**Calculated longitudinal speed of sound, Debye temperature and c-axis product of resistivity and mean free path of crystals that contain tantalum**

We used the unnamed code with r2SCAN to calculate the longitudinal speed of sound, Debye temperature and c-axis product of resistivity and mean free path of 12 crystals that contain tantalum. The table shows the values.

| crystal | structure | longitudinal speed of sound (km/s) | elastic Debye temperature (K) | c-axis product of resistivity and mean free path (×10⁻¹⁶ Ω m²) |
|---|---|---|---|---|
| TaNbN2 | P-3m1 | 7.40 | 654.49 | 17.6 |
| ZrTaC2 | R-3m | 7.40 | 647.71 | 9.8 |
| TaN | P-62m | 6.44 | 547.97 | 39.3 |
| Ta2MoN3 | P-6 | 6.37 | 504.66 | 13.6 |
| Ta2WN3 | P-6 | 6.01 | 472.51 | 17.5 |
| ZrTaAl2 | P4/mmm | 5.49 | 386.37 | 12.9 |
| TaW2Mo | P4mm | 5.20 | 362.49 | 8.9 |
| Ta3Ru2W | P4/mmm | 4.97 | 325.66 | 28.4 |
| Ta2Co | I4/mcm | 4.76 | 312.22 | 12.6 |
| TaNbMo | P3m1 | 4.91 | 289.41 | 6.5 |
| TiTaW2 | P4mm | 4.51 | 282.45 | 8.6 |
| TiTaW2 | P4/mmm | 4.57 | 274.33 | 4.6 |

At 39.3 ×10⁻¹⁶ Ω m², the c-axis product of resistivity and mean free path of TaN is the largest in the set. The c-axis product of resistivity and mean free path of TiTaW2 (P4/mmm) is the smallest, at 4.6 ×10⁻¹⁶ Ω m². Where the Debye temperature is higher, the c-axis product of resistivity and mean free path is usually larger too. An exception is ZrTaC2. Its Debye temperature is higher than that of Ta3Ru2W (647.71 K against 325.66 K), but its c-axis product of resistivity and mean free path is smaller: 9.8 ×10⁻¹⁶ Ω m² against 28.4 ×10⁻¹⁶ Ω m².